Volume per atom and band gap across crystals of space group P-6m2

This table covers 8 crystals of space group P-6m2. Its columns give the volume per atom and band gap, computed with SCAN using GPAW 26.7.0.

| crystal | volume per atom (Å³) | band gap (eV) |
|---|---|---|
| TiMoN2 | 9.80 | 0.00 |
| HfMoN2 | 10.82 | 0.00 |
| ZrMoN2 | 11.05 | 0.00 |
| TaRuGe | 15.02 | 0.00 |
| CaLiAs | 21.44 | 0.62 |
| KZnP | 23.97 | 1.18 |
| K2Be2SbAs | 24.95 | 0.78 |
| CaCdAsCl | 28.34 | 0.25 |

The band gap and the volume per atom tend to move together. A larger band gap usually comes with a larger volume per atom. There can be exceptions. Compare KZnP with CaCdAsCl. The band gap is 1.18 eV for KZnP and 0.25 eV for CaCdAsCl. The volume per atom is 23.97 Å³ for KZnP and 28.34 Å³ for CaCdAsCl. So here the trend breaks, since the volume per atom of KZnP is smaller. Now split the table. 3 crystals contain molybdenum. Their mean band gap is 0.00 eV. The others average 0.57 eV.